**Summary of maximum gap near the Fermi level and substitution energy for point defects in crystals that contain tellurium**

Calculations with r2SCAN in VASP gave the maximum gap near the Fermi level and substitution energy listed here for 9 point defects in crystals that contain tellurium.

```
crystal      crystal structure                      defect  max. gap near the Fermi level (eV)  substitution energy (eV)
GaBiTeO6                  P312  Zn-doped, cell of 54 atoms                               2.743                     2.805
Mg2Zn4Te3S3                 Cm  Ga-doped, cell of 36 atoms                               1.310                     1.540
Ga7Te10                    R32  Sb-doped, cell of 34 atoms                               1.191                     1.062
Mg2Cd4TeSe5               P3m1  Zn-doped, cell of 48 atoms                               0.744                     1.409
GaTlTeSe                  Ama2  As-doped, cell of 32 atoms                               0.683                     1.869
Mo3Te4                     R-3  Mn-doped, cell of 28 atoms                               0.444                     0.670
Cu2GeTeS2                 Imm2   N-doped, cell of 30 atoms                               0.444                     2.132
Ge3Sn3TeSe5               P3m1  Pb-doped, cell of 36 atoms                               0.263                    −0.412
GaIn3Te4                 I-42m  Al-doped, cell of 32 atoms                               0.210                    −0.423
```

For substitution energy, the extremes were Zn-doped GaBiTeO6 at 2.805 eV and Al-doped GaIn3Te4 at −0.423 eV. As a tendency, crystals with a higher substitution energy also showed a larger maximum gap near the Fermi level. This did not hold for N-doped Cu2GeTeS2 and Sb-doped Ga7Te10. N-doped Cu2GeTeS2 had a higher substitution energy (2.132 eV, against 1.062 eV for Sb-doped Ga7Te10), and yet its maximum gap near the Fermi level was smaller: 0.444 eV against 1.191 eV.